Calculated values of ionisation energy, band gap and electron affinity follow for 7 films that contain potassium. Method: HSE06. Program: VASP 6.6.1. The structures had been relaxed beforehand with r2SCAN.

```
crystal            crystal structure    film  ionisation energy (eV)  band gap (eV)  electron affinity (eV)
KTcO4(001)                    I4_1/a   6.3 Å                     8.7           4.89                    3.80
KMgNiIO6(11-20)                 P312  10.4 Å                     7.1           1.91                    5.22
KBiS2(11-20)                    R-3m  10.4 Å                     4.8           1.80                    2.96
KCdSb(100)                    P4/nmm  19.2 Å                     3.6           0.90                    2.66
KSnAs(10-10)                  P6_3mc   7.1 Å                     3.4           0.78                    2.61
K2O(110)                antifluorite   4.5 Å                     2.9           1.71                    1.21
Cs3K2AgSb2(11-20)               R-3m   9.3 Å                     2.7           0.58                    2.10
```

A larger electron affinity tends to go with a higher ionisation energy, though not in every case. KMgNiIO6(11-20) and KTcO4(001) are an exception. The electron affinity of KMgNiIO6(11-20), 5.22 eV, exceeds that of KTcO4(001), 3.80 eV, yet the ionisation energy of KMgNiIO6(11-20) is lower: 7.1 eV against 8.7 eV. KMgNiIO6(11-20) has the largest electron affinity in the table, at 5.22 eV, and K2O(110) the smallest, at 1.21 eV.